**Computed gap between filled and empty levels, defect formation energy and maximum shift of a host atom across point defects in crystals that contain oxygen**

This entry collects 7 point defects in crystals that contain oxygen. For each one, the gap between filled and empty levels, defect formation energy and maximum shift of a host atom were calculated with PBEsol+D3, and the runs were done in SIESTA.

```
crystal    crystal structure                                                               defect  gap between filled and empty levels (eV)  defect formation energy (eV)  max. shift of a host atom (Å)
SrSb2O6                P-31m                                    Sb interstitial, cell of 28 atoms                                      0.00                          3.08                           2.00
Cs2HgO2               I4/mmm  Cs vacancy, −2% biaxial strain in the (001) plane, cell of 24 atoms                                      0.00                          3.99                           0.34
CdO                rock salt                                          O vacancy, cell of 31 atoms                                      0.35                          3.08                           0.03
In2O3                    R3m                            O vacancy (site 2 of 3), cell of 34 atoms                                      0.77                          3.30                           0.78
Al2CuAuO4              P-6m2                  O vacancy (next to 3 Al and 1 Cu), cell of 31 atoms                                      1.34                          5.86                           0.41
Al4SiO8                 C2/m                           O vacancy (next to 4 Al), cell of 25 atoms                                      3.52                          7.10                           0.31
NaHO                    Pbcm                                          O vacancy, cell of 23 atoms                                      4.00                          4.02                           1.10
```

As a rough rule in this set, the larger the gap between filled and empty levels, the higher the defect formation energy, with some pairs breaking the pattern. The O vacancy in CdO runs against this trend. Its gap between filled and empty levels is larger than that of the Cs vacancy in Cs2HgO2 (0.35 eV against 0.00 eV), yet its defect formation energy is lower (3.08 eV against 3.99 eV).

For the defect energies, the defects are neutral and the reference for exchanged atoms is the pure elements.